**Sheets that contain tellurium: calculated energy above the bulk and minimum direct gap**

Here we look at 13 sheets that contain tellurium. Their energy above the bulk and minimum direct gap, as listed below, are results of calculations with HSE06+D3, performed in VASP 6.6.1.

| crystal | form | energy above the bulk (J/m²) | minimum direct gap (eV) |
|---|---|---|---|
| SiSbTe3 | single layer | 0.20 | 1.87 |
| SiTe2 | 2 layers | 0.17 | 2.12 |
| Sn4TeS7 | single layer | 0.20 | 1.62 |
| InGeTe3 | 2 layers | 0.22 | 1.47 |
| As2Te2S | single layer | 0.26 | 1.47 |
| In2TeSe | 2 layers | 0.19 | 1.62 |
| InSiTe3 | single layer | 0.20 | 1.54 |
| Sb2Te2Se | single layer | 0.25 | 1.18 |
| SiBiTe3 | 2 layers | 0.21 | 1.81 |
| YSiTe3 | 3 layers | 0.19 | 1.72 |
| GeSbTe3 | single layer | 0.22 | 1.69 |
| ScSiTe3 | single layer | 0.20 | 1.77 |
| Bi2Te3 | 3 layers | 0.24 | 0.90 |

There is a general tendency for the minimum direct gap to be smaller where the energy above the bulk is higher. The trend does not hold for SiBiTe3 and In2TeSe. Although the energy above the bulk of SiBiTe3 is higher (0.21 J/m² compared with 0.19 J/m²), its minimum direct gap of 1.81 eV is larger than the 1.62 eV of In2TeSe.

Averaged over the 6 crystals that contain silicon, the energy above the bulk comes to 0.20 J/m², compared with 0.23 J/m² for the others. The energy above the bulk ranges from 0.17 J/m² for SiTe2 to 0.26 J/m² for As2Te2S.